## Calculated values of band gap and net spin moment per atom for films with (11-20) faces

Calculations with HSE06 in VASP yield the band gap and net spin moment per atom for 12 films with (11-20) faces. These values make up the table. The structures used here come from an earlier relaxation with PBEsol.

| crystal | crystal structure | film | band gap (eV) | net moment per atom (μB) |
|---|---|---|---|---|
| CrAgTe2(11-20) | P-3m1 | 6.3 Å | 0.0 | 0.8 |
| Cr2SbTe(11-20) | P-6m2 | 8.0 Å | 0.0 | 1.8 |
| YTiC(11-20) | – | 7 Å, Ti at the surface | 0.0 | 0.3 |
| CrTe(11-20) | NiAs type | 10.1 Å | 0.0 | 2.0 |
| VSe(11-20) | – | 7 Å, Se at the surface | 0.0 | 1.2 |
| SrEuAsI(11-20) | R3m | 4.5 Å | 1.7 | 1.8 |
| Cs2TiPCl(11-20) | P-6m2 | 4.3 Å | 1.7 | 0.4 |
| MnHgTeSe(11-20) | P3m1 | 4.4 Å | 2.0 | 1.2 |
| MnTe(11-20) | wurtzite | 4.4 Å | 2.5 | 2.5 |
| MnCdTe2(11-20) | P3m1 | 4.5 Å | 2.5 | 1.2 |
| CsTmS2(11-20) | R-3m | 4.0 Å | 3.5 | 0.5 |
| KGdS2(11-20) | R-3m | 4.0 Å | 3.8 | 1.8 |

Within this set, knowing the net spin moment per atom of a crystal says little about its band gap. The net spin moment per atom ranges from 0.3 μB for YTiC(11-20) to 2.5 μB for MnTe(11-20).